**Calculated formation energy and density of crystals of space group R3m that contain sulfur**

The table below lists formation energy and density for 9 crystals of space group R3m that contain sulfur, all calculated at the PET-MAD-S 1.6 level with UPET. These calculations leave open whether all the crystals can be made, and some are known only on paper.

```
crystal     formation energy (eV/atom)  density (g/cm³)
MgPbS2                          -1.032             4.34
CuInS2                          -0.583             5.15
MgZn3CdS5                       -1.090             3.85
NaBiSeS                         -0.880             5.59
Cd5Se2S3                        -0.796             5.08
MgCdS2                          -1.251             3.47
Pt4Te3SeS4                      -0.447             7.79
Tl3AsS3                         -0.427             6.69
Re3MoTe4S4                      -0.531             8.30
```

Among these crystals, Re3MoTe4S4 has the highest density (8.30 g/cm³) and MgCdS2 the lowest (3.47 g/cm³). With some exceptions, the crystals whose density is higher also show a higher formation energy. Against this trend, Re3MoTe4S4 has a higher density than Tl3AsS3 (8.30 g/cm³ and 6.69 g/cm³), but its formation energy of -0.531 eV/atom is lower than the -0.427 eV/atom of Tl3AsS3. Averaged over the 3 crystals that contain magnesium, the density is 3.89 g/cm³, compared with 6.43 g/cm³ for all others.